Calculation setup: MS2, code VASP 6.6.1. The table gives Fermi velocity and density of states near the Fermi level for 11 crystals that contain copper. Geometries come from an earlier relaxation with PBEsol. Mean atomic mass is fixed by composition and is listed for reference, not as a result.

```
crystal,structure,mean atomic mass (u),mean Fermi velocity (×10⁵ m/s),DOS within 0.2 eV of the Fermi level (states/eV per atom)
CuAu2Sn,P-6m2,144.05,9.51,0.35
CuAg2Sn,Heusler,99.50,12.10,0.22
CuAsTe2,P-4m2,98.42,4.18,0.29
NiCu2Hg,P4/mmm,96.59,5.95,0.30
Cu3Pt,R-3m,96.43,8.74,0.33
CoCuAg2,Pmm2,84.55,6.15,0.36
ZrInCu2,Heusler,83.28,7.16,0.32
TiInCu2,Heusler,72.44,4.66,0.46
CoCu3,R-3m,62.39,6.12,0.42
TiNi2Cu,Heusler,57.20,3.43,0.88
Cu2NCl,P3m1,44.14,3.13,0.58
```

- Sorting by mean atomic mass roughly reverses the order by density of states near the Fermi level, with a higher mean atomic mass usually meaning a lower density of states near the Fermi level.
- Compare CuAu2Sn with NiCu2Hg: mean atomic mass 144.05 u against 96.59 u, so CuAu2Sn has the higher mean atomic mass. Its density of states near the Fermi level, 0.35 states/eV per atom, is still higher than the 0.30 states/eV per atom of NiCu2Hg.
- Of all entries, TiNi2Cu has the highest density of states near the Fermi level, at 0.88 states/eV per atom. CuAg2Sn has the lowest, at 0.22 states/eV per atom.